The table below lists the maximum shift of a host atom and outward shift of the neighbours of 14 oxygen vacancies in crystals that contain oxygen. All values were calculated with MACE-MPA-0 in MACE 0.3.16.

| crystal | crystal structure | defect | max. shift of a host atom (Å) | mean outward shift of neighbours (Å) |
|---|---|---|---|---|
| La2Lu2Y2O9 | P3m1 | O vacancy (next to 1 Lu and 3 Y), cell of 44 atoms | 0.21 | 0.139 |
| Ba2NbSnO6 | P4/mmm | O vacancy (next to 2 Sn), cell of 29 atoms | 0.24 | −0.236 |
| Li4SiO4 | P-1 | O vacancy (site 2 of 4), cell of 53 atoms | 0.24 | −0.106 |
| ZrHfGe2O8 | I-4 | O vacancy (site 1 of 2), cell of 23 atoms | 0.28 | −0.284 |
| MgZn4CdO6 | Pmm2 | O vacancy (next to 1 Mg and 3 Zn), cell of 23 atoms | 0.32 | −0.112 |
| AlInO3 | R32 | O vacancy (2-fold site), cell of 39 atoms | 0.33 | 0.326 |
| SiSn3O8 | C2/m | O vacancy (next to 1 Si), cell of 35 atoms | 0.38 | 0.341 |
| TaHgO3 | cubic perovskite | O vacancy, cell of 39 atoms | 0.42 | 0.141 |
| ZrTiO4 | I-4m2 | O vacancy (next to 2 Ti and 1 Zr), −1% biaxial strain in the (001) plane, cell of 29 atoms | 0.42 | 0.287 |
| NbVO5 | Cc | O vacancy (site 1 of 5), cell of 27 atoms | 0.43 | 0.420 |
| Ti2SiGeO8 | C2 | O vacancy (site 2 of 4), cell of 23 atoms | 0.49 | −0.340 |
| Al2GaInO6 | R3 | O vacancy (4-fold site), cell of 39 atoms | 0.54 | −0.030 |
| TiSiO4 | P2 | O vacancy (site 6 of 6), cell of 35 atoms | 0.59 | −0.221 |
| BeSO4 | I-4 | O vacancy, cell of 29 atoms | 0.61 | 0.275 |

The two ends of the outward shift of the neighbours column are the O vacancy in NbVO5, whose value of 0.420 Å is the largest, and the O vacancy in Ti2SiGeO8, whose value of −0.340 Å is the smallest. In this table, the outward shift of the neighbours and the maximum shift of a host atom show no clear relation to each other. Compare the O vacancy in La2Lu2Y2O9 and the O vacancy in TaHgO3: the outward shift of the neighbours is nearly equal (0.139 Å and 0.141 Å), yet the maximum shift of a host atom differs clearly (0.21 Å and 0.42 Å).